### Mean nearest-neighbour distance and density of states near the Fermi level across crystals of space group P6_3/mmc

Here we have 15 crystals of space group P6_3/mmc, and for each one the table lists the mean nearest-neighbour distance and density of states near the Fermi level, which we calculated with rSCAN in GPAW.

```
crystal,mean nearest-neighbour distance (Å),DOS within 0.2 eV of the Fermi level (states/eV per atom)
TiGe,2.514,0.28
CoSi,2.231,0.83
ReB2,1.953,0.20
TlSe,2.913,0.50
ReC2,2.109,0.37
TaGe,2.542,0.79
Al,2.823,0.37
SrPdAs,2.763,0.65
SrPtAs,2.758,0.61
AlP,2.336,0.10
V2GeC,2.177,0.61
SrIrAs,2.720,0.77
Li2Pt,2.506,0.13
SrRhAs,2.725,0.92
Sn,2.836,0.02
```

Knowing the mean nearest-neighbour distance of a crystal in this table doesn't really tell you much about its density of states near the Fermi level. The density of states near the Fermi level spans from 0.02 states/eV per atom for Sn up to 0.92 states/eV per atom for SrRhAs. Averaged over the 4 crystals that contain arsenic, the density of states near the Fermi level is 0.74 states/eV per atom, while the others come to 0.38 states/eV per atom. If you look at TiGe and TaGe, the mean nearest-neighbour distance is close, 2.514 Å versus 2.542 Å, but the density of states near the Fermi level is 0.28 states/eV per atom versus 0.79 states/eV per atom, which is a clear difference.